Table of volume per atom and band gap: crystals that contain oxygen

Using CP2K 2026.2 and PBE, the volume per atom and band gap were calculated for 14 crystals that contain oxygen. The results are tabulated below. The mean atomic mass given in the table is derived from the composition alone. Calculations with PBE usually underestimate band gaps relative to measurement.

```
crystal            volume per atom (Å³)  mean atomic mass (u)  band gap (eV)
SiO2 (Imma)                        19.0                 20.03           6.13
NaLiTaNbO6 (C2)                    13.4                 39.98           3.83
ScTaO4 (C2/m)                      13.8                 48.32           3.60
LaScNb2O8 (I-4)                    12.9                 41.47           3.40
Y2TaNbO8 (Immm)                    13.4                 48.30           2.19
Na2Al3AgO6 (C2/m)                  10.2                 27.57           2.11
LuAl2BiO6 (Fm-3m)                  10.5                 53.39           2.04
Sr2NbBiO6 (Pmm2)                   17.8                 57.31           1.46
OsO2 (rutile)                      10.8                 74.08           0.00
MgOsO3 (R-3c)                      10.6                 52.51           0.00
SnO2 (fluorite)                    11.7                 50.24           0.00
NiO (rock salt)                     9.5                 37.35           0.00
IrO2 (fluorite)                    10.1                 74.74           0.00
Nb2CO (P-6m2)                      11.5                 53.46           0.00
```

Taken as a whole, the entries with a larger volume per atom also show a larger band gap in most cases. The trend does not hold for SnO2 and Na2Al3AgO6. Although the volume per atom of SnO2 is larger (11.7 Å³ compared with 10.2 Å³), its band gap of 0.00 eV is smaller than the 2.11 eV of Na2Al3AgO6. Of the crystals in the table, 3 contain tantalum. Their mean band gap is 3.21 eV, while that of the rest is 1.38 eV.